The table lists the defect formation energy and density of states near the Fermi level of 13 point defects in crystals that contain antimony, which I calculated with PBEsol in GPAW.

```
crystal      crystal structure                                             defect  defect formation energy (eV)  DOS within 0.4 eV of the Fermi level (states/eV per atom)
GeSb2Te4                  R-3m                       Sb vacancy, cell of 27 atoms                          0.70                                                       0.51
NiSbS                    P2_13                 S-on-Sb antisite, cell of 24 atoms                          0.56                                                       0.50
In2AuSb2                   P-1                Sb-on-Au antisite, cell of 30 atoms                          1.12                                                       0.41
In7Au4Sb                  Amm2         In vacancy (site 2 of 5), cell of 23 atoms                          0.98                                                       0.36
GaInBiSb                   R3m                       In vacancy, cell of 27 atoms                          0.97                                                       0.30
AlIn2Sb2N                 P3m1         In vacancy (4-fold site), cell of 23 atoms                          0.56                                                       0.30
GaIn3Sb2As2                 Pm         In vacancy (site 2 of 3), cell of 31 atoms                          1.53                                                       0.23
TlSbPBr                    R3m                Tl-on-Sb antisite, cell of 28 atoms                          0.18                                                       0.18
GaIn3Sb4                   R3m  In-on-Sb antisite (site 4 of 4), cell of 32 atoms                          1.21                                                       0.17
AlB3Sb2P2                 Cmm2                       Al vacancy, cell of 31 atoms                          0.40                                                       0.17
InBSbN                     R3m                        N vacancy, cell of 27 atoms                          1.36                                                       0.15
SrCuSb                P6_3/mmc                       Cu vacancy, cell of 23 atoms                          0.30                                                       0.15
In2SbP                     R3m                   P interstitial, cell of 29 atoms                          1.83                                                       0.14
```

The P interstitial in In2SbP has the highest defect formation energy in the table (1.83 eV), and the Tl-on-Sb antisite in TlSbPBr has the lowest defect formation energy (0.18 eV). In this table I see no clear relation between the defect formation energy and the density of states near the Fermi level. I treat the defects as neutral and give their energies for exchange of atoms with the pure elements.